For this report I calculated the Fermi velocity and density of states near the Fermi level of 18 crystals of space group P4/mmm, using PBEsol in Elk, and the results are gathered in the table below. The mean atomic mass in the table is not a calculated result, as it follows directly from the chemical formula.

| crystal | mean atomic mass (u) | mean Fermi velocity (×10⁵ m/s) | DOS within 0.2 eV of the Fermi level (states/eV per atom) |
|---|---|---|---|
| Al2CuPt | 78 | 10.46 | 0.25 |
| HgPd | 154 | 10.03 | 0.27 |
| HfTaCN | 96 | 9.10 | 0.31 |
| ZrHfCN | 74 | 8.53 | 0.23 |
| ZrTaC2 | 74 | 7.42 | 0.28 |
| ZrSiC2 | 36 | 6.96 | 0.21 |
| ZrAg | 100 | 5.31 | 0.94 |
| Al2NiRu | 53 | 5.26 | 0.36 |
| FePt | 125 | 5.13 | 0.65 |
| TiTaMo2 | 105 | 4.60 | 1.21 |
| TiGa | 59 | 4.24 | 0.70 |
| TaRhW2 | 163 | 4.11 | 1.02 |
| GaAuMo2 | 115 | 4.01 | 0.64 |
| TaNbRu2 | 119 | 3.98 | 0.87 |
| CoRuSi2 | 54 | 3.87 | 0.46 |
| HfTi | 113 | 3.76 | 1.64 |
| TaCo2Rh | 100 | 3.14 | 0.83 |
| TiZnPd2 | 82 | 2.78 | 0.89 |

- Looking at the density of states near the Fermi level, the two ends of the range are HfTi at 1.64 states/eV per atom and ZrSiC2 at 0.21 states/eV per atom.
- The data suggest that the Fermi velocity tends to decrease as the density of states near the Fermi level increases, even if not every crystal follows this.
- One exception concerns ZrAg and CoRuSi2. The density of states near the Fermi level is higher for ZrAg (0.94 states/eV per atom) than for CoRuSi2 (0.46 states/eV per atom), while the Fermi velocity of ZrAg, at 5.31 ×10⁵ m/s, is higher than that of CoRuSi2, at 3.87 ×10⁵ m/s.
- Taking the 4 crystals that contain titanium on their own gives a mean density of states near the Fermi level of 1.11 states/eV per atom, while the rest of the table averages 0.52 states/eV per atom.